Defect formation energy and maximum shift of a host atom computed for a set of point defects in crystals that contain titanium

We calculated the defect formation energy and maximum shift of a host atom of 10 point defects in crystals that contain titanium with SevenNet-l3i5+D3(BJ). The runs were done in SevenNet. The table below collects the results.

| crystal | crystal structure | defect | defect formation energy (eV) | max. shift of a host atom (Å) |
|---|---|---|---|---|
| TiO2 | P4_2/mnm | Li interstitial, cell of 25 atoms | -1.40 | 0.218 |
| ZrHf2TiO8 | Pm | O vacancy (next to 1 Hf and 2 Zr), cell of 23 atoms | 5.85 | 0.286 |
| MgTi2P2O10 | P2_1/c | Ti interstitial, cell of 31 atoms | -0.43 | 0.222 |
| Mg2TiSiO6 | Cm | Mg vacancy (6-fold site), cell of 29 atoms | 7.83 | 0.184 |
| TiPtGe | I-4m2 | Ge interstitial, +0.8% biaxial strain in the (001) plane, cell of 25 atoms | 1.34 | 2.379 |
| Zr2HfTiO8 | I-4 | Ti-on-Zr antisite (8-fold site), cell of 24 atoms | 2.08 | 0.092 |
| MgTiO3 | R-3 | Ti vacancy, cell of 39 atoms | 15.00 | 0.338 |
| TiSn2Se5S | P3m1 | Ti vacancy, cell of 35 atoms | 5.30 | 0.351 |
| TiSnS4 | P-3m1 | S vacancy (next to 3 Ti), −1.2% biaxial strain in the (0001) plane, cell of 23 atoms | 2.43 | 0.223 |
| HfTiPb2O6 | Amm2 | Pb vacancy, cell of 29 atoms | 4.08 | 0.297 |

The defect formation energy reaches its maximum of 15.00 eV for the Ti vacancy in MgTiO3. Its minimum, -1.40 eV, belongs to the Li interstitial in TiO2. No systematic dependence of the maximum shift of a host atom on the defect formation energy appears in these data. We separate the 3 crystals that contain magnesium from the rest. Their mean defect formation energy is 7.47 eV, against 2.81 eV for the others.

The pure elements serve as the source and sink of atoms for each defect energy. All defects are neutral.